Effective electron mass and effective hole mass computed for crystals that contain germanium

For 7 crystals that contain germanium we compute the effective electron mass and effective hole mass with vdW-DF-cx, using SIESTA, and collect the results in the table below. The crystal structures used here come from an earlier relaxation with rVV10. The calculations do not produce the mean atomic mass. We obtain it from the formula.

```
crystal	electron mass (mₑ)	hole mass (mₑ)	mean atomic mass (u)
GeAs2Te2S2 (R3m)	0.1	0.512	77.40
GeBi2Te2S2 (R3m)	0.2	0.431	115.70
GeBi2Sb2S7 (P3m1)	0.2	0.385	79.88
Ge3Sn5O8 (P4mm)	0.3	2.575	58.71
Y3GeSbS7 (P3m1)	0.4	1.175	57.13
In3GeSbS7 (P3m1)	0.4	0.752	63.61
Sc2GeTe2S2 (R3m)	0.5	0.285	68.84
```

Among these crystals, Ge3Sn5O8 has the largest effective hole mass, 2.575 mₑ, and Sc2GeTe2S2 the smallest, 0.285 mₑ. Crystals with a larger effective hole mass mostly have a lower mean atomic mass. One exception concerns GeBi2Te2S2 and Sc2GeTe2S2: GeBi2Te2S2 has the larger effective hole mass, 0.431 mₑ compared with 0.285 mₑ, but its mean atomic mass, 115.70 u, is higher than the 68.84 u of Sc2GeTe2S2. A mean effective hole mass of 0.409 mₑ characterizes the 3 crystals that contain tellurium, compared with 1.222 mₑ for the others.